Calculated with PW91 in GPAW, the volume per atom, density and band gap of 12 crystals that contain selenium are collected in the table below. Mean atomic masses in the table follow directly from the formulas and are not results of the calculations.

```
crystal   structure  mean atomic mass (u)  volume per atom (Å³)  density (g/cm³)  band gap (eV)
AgBiSe2      P4/mmm                 118.7                25.336            7.779           0.00
TaPbSe2       P-6m2                 136.5                24.857            9.120           0.00
GaSe      NiAs type                  74.3                21.443            5.757           0.00
ZnSe      NiAs type                  72.2                19.398            6.178           0.00
Pb4TeSe3      Pm-3m                 149.2                31.256            7.925           0.24
FeSe2          Pnnm                  71.3                16.752            7.064           0.36
Cd2TeSe       P-4m2                 107.8                32.496            5.511           0.39
Bi2SeO2      I4/mmm                 105.8                19.028            9.232           0.41
ZrSe2      P4_2/nmc                  83.1                24.164            5.707           0.46
AlGaSe3          Cm                  66.7                23.067            4.803           0.55
Zn2SeS          R3m                  60.4                21.720            4.621           1.34
ZnBeSe2        P3m1                  58.1                20.348            4.740           2.13
```

The density and the band gap tend to move in opposite directions: crystals with a higher density mostly show a smaller band gap. The tendency does not hold for Bi2SeO2 and GaSe. Of the two, Bi2SeO2 has the higher density (9.232 g/cm³ against 5.757 g/cm³), while its band gap is larger: 0.41 eV against 0.00 eV. Averaged over the 3 crystals that contain zinc, the band gap comes to 1.16 eV. For the others the mean is 0.27 eV. Nearly equal in density, at 4.803 g/cm³ and 4.740 g/cm³, AlGaSe3 and ZnBeSe2 still differ clearly in band gap, at 0.55 eV and 2.13 eV. The band gaps here come from PW91, which usually gives values smaller than measured.